The work function, mean nearest-neighbour distance and surface energy of 16 films with (010) faces that contain tungsten are collected here. Each value is the result of a calculation with r2SCAN in the unnamed code.

| crystal | crystal structure | film | work function (eV) | mean nearest-neighbour distance (Å) | surface energy (J/m²) |
|---|---|---|---|---|---|
| TaW(010) | P2/m | 11.3 Å | 4.84 | 2.72 | 3.022 |
| TaWMo2(010) | Cmm2 | 6.8 Å | 4.77 | 2.71 | 3.147 |
| TaW3Mo(010) | Fmm2 | 9.0 Å | 4.77 | 2.70 | 3.250 |
| TaW6(010) | Fmmm | 9.0 Å | 4.86 | 2.70 | 3.417 |
| W3Mo(010) | Cmmm | 6.7 Å | 4.87 | 2.68 | 3.462 |
| VW3(010) | Cmmm | 6.7 Å | 4.95 | 2.65 | 3.522 |
| W3Mo2(010) | Fmmm | 4.5 Å | 4.60 | 2.58 | 3.166 |
| Ta3WMo2(010) | Amm2 | 4.8 Å | 3.82 | 2.54 | 3.344 |
| W2Si3Ge(010) | Amm2 | 9.2 Å | 4.34 | 2.52 | 2.236 |
| W2MoSi5Ge(010) | Cm | 4.6 Å | 4.56 | 2.49 | 2.168 |
| W2C(010) | Pbcn | 9.1 Å | 4.41 | 2.08 | 3.225 |
| YWO4(010) | Cmmm | 6.9 Å | 3.78 | 2.00 | 0.713 |
| ScWO4(010) | Cmmm | 10.4 Å | 4.15 | 1.97 | 0.804 |
| Nb2VWO8(010) | Cmm2 | 3.4 Å | 4.80 | 1.94 | 1.095 |
| TiWO4(010) | Cmmm | 3.4 Å | 4.62 | 1.92 | 1.210 |
| AlWO4(010) | P2_1/c | 6.8 Å | 4.59 | 1.84 | 1.174 |

Among these crystals, TaW(010) has the largest mean nearest-neighbour distance (2.72 Å) and AlWO4(010) the smallest mean nearest-neighbour distance (1.84 Å). Where the surface energy is higher, the mean nearest-neighbour distance is mostly larger too. Compare VW3(010) with TaW(010). With 3.522 J/m² against 3.022 J/m², VW3(010) has the higher surface energy. Its mean nearest-neighbour distance, however, is smaller, at 2.65 Å against 2.72 Å. TaW3Mo(010) and W2C(010) have nearly the same surface energy, 3.250 J/m² and 3.225 J/m², but clearly different mean nearest-neighbour distances: 2.70 Å and 2.08 Å.